### Calculated change in volume per atom, substitution energy and distance to the site's neighbours for tungsten-doped crystals that contain nitrogen

The table lists 9 tungsten-doped crystals that contain nitrogen with their change in volume per atom, substitution energy and distance to the site's neighbours. Every value comes from my MACE-MPA-0 calculations in MACE 0.3.16.

```json
[
  {"crystal": "VMoN2", "crystal structure": "P6_3/mmc", "defect": "W-doped, cell of 32 atoms", "change in volume (%)": 0.65, "substitution energy (eV)": 1.21, "mean distance to neighbours (Å)": 2.108},
  {"crystal": "Ti2CN", "crystal structure": "P4/mmm", "defect": "W-doped, cell of 32 atoms", "change in volume (%)": -0.11, "substitution energy (eV)": 1.78, "mean distance to neighbours (Å)": 2.144},
  {"crystal": "Ta2NbN3", "crystal structure": "P-62m", "defect": "W-doped, cell of 36 atoms", "change in volume (%)": -0.70, "substitution energy (eV)": 1.81, "mean distance to neighbours (Å)": 2.161},
  {"crystal": "Ti2NbMoN4", "crystal structure": "P-3m1", "defect": "W-doped, cell of 32 atoms", "change in volume (%)": 0.00, "substitution energy (eV)": 0.27, "mean distance to neighbours (Å)": 2.179},
  {"crystal": "ZrTiN2", "crystal structure": "R-3m", "defect": "W-doped, cell of 28 atoms", "change in volume (%)": 0.04, "substitution energy (eV)": 2.90, "mean distance to neighbours (Å)": 2.210},
  {"crystal": "ZrTiTaN3", "crystal structure": "P3m1", "defect": "W-doped, cell of 24 atoms", "change in volume (%)": -0.14, "substitution energy (eV)": 1.53, "mean distance to neighbours (Å)": 2.231},
  {"crystal": "HfTiN2", "crystal structure": "P4/mmm", "defect": "W-doped, cell of 32 atoms", "change in volume (%)": 0.24, "substitution energy (eV)": 3.31, "mean distance to neighbours (Å)": 2.242},
  {"crystal": "Hf3TiN4", "crystal structure": "Pmmm", "defect": "W-doped, cell of 32 atoms", "change in volume (%)": -0.69, "substitution energy (eV)": 3.23, "mean distance to neighbours (Å)": 2.252},
  {"crystal": "Hf3C2N", "crystal structure": "I4/mmm", "defect": "W-doped, cell of 30 atoms", "change in volume (%)": -0.87, "substitution energy (eV)": 3.36, "mean distance to neighbours (Å)": 2.265}
]
```

The spread in substitution energy is set by W-doped Hf3C2N, at 3.36 eV, and W-doped Ti2NbMoN4, at 0.27 eV. Where the distance to the site's neighbours is larger, the substitution energy is mostly higher as well.

Compare W-doped Ti2NbMoN4 with W-doped Ti2CN. The distance to the site's neighbours of W-doped Ti2NbMoN4 is 2.179 Å, that of W-doped Ti2CN 2.144 Å, but the substitution energy of W-doped Ti2NbMoN4, 0.27 eV, is lower than that of W-doped Ti2CN, 1.78 eV. I averaged the substitution energy separately: 3.30 eV for the 3 crystals that contain hafnium, and 1.58 eV for the rest.

The defects are neutral, and their energies are for atoms exchanged with the pure elements.